For 8 crystals of the WC type, Fermi velocity and volume per atom were calculated with LDA, using CP2K. The results are collected below.

```
crystal  mean Fermi velocity (×10⁵ m/s)  volume per atom (Å³)
TiCu                                3.1                  13.3
MoB                                 4.3                  11.0
InAg                               11.4                  19.4
PbSb                               11.7                  27.5
PbBi                               11.9                  29.3
CdS                                 4.3                  20.1
PbAs                                9.9                  23.5
VAl                                 3.6                  13.7
```

The Fermi velocity ranges from 3.1 ×10⁵ m/s for TiCu to 11.9 ×10⁵ m/s for PbBi. For most crystals, the higher the Fermi velocity, the larger the volume per atom. Compare MoB and VAl. With 4.3 ×10⁵ m/s, the Fermi velocity of MoB is higher than the 3.6 ×10⁵ m/s of VAl, yet its volume per atom, 11.0 Å³, is smaller than 13.7 Å³. The mean Fermi velocity is 11.2 ×10⁵ m/s among the 3 crystals that contain lead and 5.3 ×10⁵ m/s among the others.

As LDA usually gives volumes a little below measured values, the densities are expected to be slightly too high.